Calculations with LDA, performed in SIESTA, provide the longitudinal speed of sound and Young's modulus of 12 crystals that contain zirconium, which are shown in the table.

```
crystal	structure	longitudinal speed of sound (km/s)	Young's modulus (GPa)
ZrTe2	Pa-3	3.9	57
ZrAg	P4/nmm	4.9	153
Zr4CoIr3Sb4	P-43m	5.2	208
ZrRu	CsCl type	5.9	236
ZrCoAs	half-Heusler	6.1	232
ZrHfN2	P4/mmm	7.0	436
ZrO2	I4_1/amd	7.0	95
ZrS	WC type	7.0	246
ZrTaC2	P4/mmm	7.5	527
SrZrO3	cubic perovskite	7.6	257
ZrMoCN	R3m	8.2	444
ZrN	rock salt	8.2	414
```

The Young's modulus and the longitudinal speed of sound tend to rise together: most crystals with a higher Young's modulus also have a higher longitudinal speed of sound. Not every pair follows this rule. With 236 GPa against 95 GPa, ZrRu has a higher Young's modulus than ZrO2, but its longitudinal speed of sound is lower: 5.9 km/s compared with 7.0 km/s.